For 16 crystals of space group P3m1, elastic constant C44, shear modulus and volume per atom were computed using MACE-MPA-0+D3(BJ) in MACE 0.3.16, and the results are collected below.

| crystal | C44 (GPa) | shear modulus (GPa) | volume per atom (Å³) |
|---|---|---|---|
| Si4SnC5 | 100 | 124 | 11.4 |
| AlGa2N3 | 89 | 102 | 11.1 |
| Al4GaInN6 | 68 | 87 | 11.4 |
| Mg3Zn4CdO8 | 33 | 36 | 12.5 |
| Zn5HgS6 | 21 | 26 | 20.4 |
| MgZn2Se3 | 16 | 21 | 24.0 |
| Zn3Hg3SeS5 | 14 | 18 | 23.1 |
| Zn3Hg3Te5Se | 13 | 15 | 30.9 |
| Ga4Se3S | 13 | 22 | 24.2 |
| Sn4TeS7 | 12 | 22 | 23.6 |
| Zn3Cd2HgSe6 | 12 | 16 | 25.8 |
| MgZnCdTe3 | 11 | 13 | 32.2 |
| MgZnCd2Te4 | 10 | 13 | 33.0 |
| SnSeS | 9 | 19 | 24.0 |
| ScGaIn2As4 | 9 | 15 | 27.3 |
| Be3Cd3Se5S | 2 | 11 | 21.8 |

In general, elastic constant C44 and shear modulus go up together here, with a few departures. Compare Zn3Hg3SeS5 with Sn4TeS7. The elastic constant C44 of Zn3Hg3SeS5 is 14 GPa, that of Sn4TeS7 12 GPa, and yet the shear modulus of Zn3Hg3SeS5 (18 GPa) is lower than that of Sn4TeS7 (22 GPa). Compare Zn3Hg3Te5Se with SnSeS as well. The elastic constant C44 of Zn3Hg3Te5Se is higher (13 GPa vs 9 GPa), while the shear modulus of Zn3Hg3Te5Se is lower (15 GPa vs 19 GPa).